**Copper-doped crystals and their calculated maximum atomic spin moment and gap between filled and empty levels**

For 8 copper-doped crystals, the maximum atomic spin moment and gap between filled and empty levels were calculated with HSE06, using VASP, and the results are collected in the table. Structural relaxation was not part of these runs. It had been done before, with PBEsol.

| crystal | crystal structure | defect | max. spin moment of an atom (μB) | gap between filled and empty levels (eV) |
|---|---|---|---|---|
| ZnHgTeSe | R3m | Cu-doped, cell of 28 atoms | 0.2 | 0.0 |
| Ca2AsCl | P3m1 | Cu-doped, +1.5% biaxial strain in the (0001) plane, cell of 36 atoms | 0.2 | 0.5 |
| ZrHfO4 | P-4m2 | Cu-doped, cell of 24 atoms | 0.3 | 1.1 |
| BaNiO3 | P6_3mc | Cu-doped, cell of 30 atoms | 0.4 | 1.1 |
| Cs2Mg2I3Br3 | P-6m2 | Cu-doped, cell of 30 atoms | 0.5 | 1.5 |
| Mg3Se2S | Imm2 | Cu-doped, cell of 30 atoms | 0.5 | 1.3 |
| MgZnO2 | P-6m2 | Cu-doped, cell of 32 atoms | 0.8 | 3.0 |
| HfO2 | P4_2/nmc | Cu-doped, cell of 24 atoms | 1.0 | 1.6 |

In most pairs of crystals, the one with the larger maximum atomic spin moment also has the larger gap between filled and empty levels. The maximum atomic spin moment of Cu-doped HfO2 is larger than that of Cu-doped MgZnO2, 1.0 μB compared with 0.8 μB, and still its gap between filled and empty levels is smaller: 1.6 eV for Cu-doped HfO2, 3.0 eV for Cu-doped MgZnO2. For the 4 crystals that contain oxygen, the maximum atomic spin moment averages 0.6 μB. The others average 0.3 μB.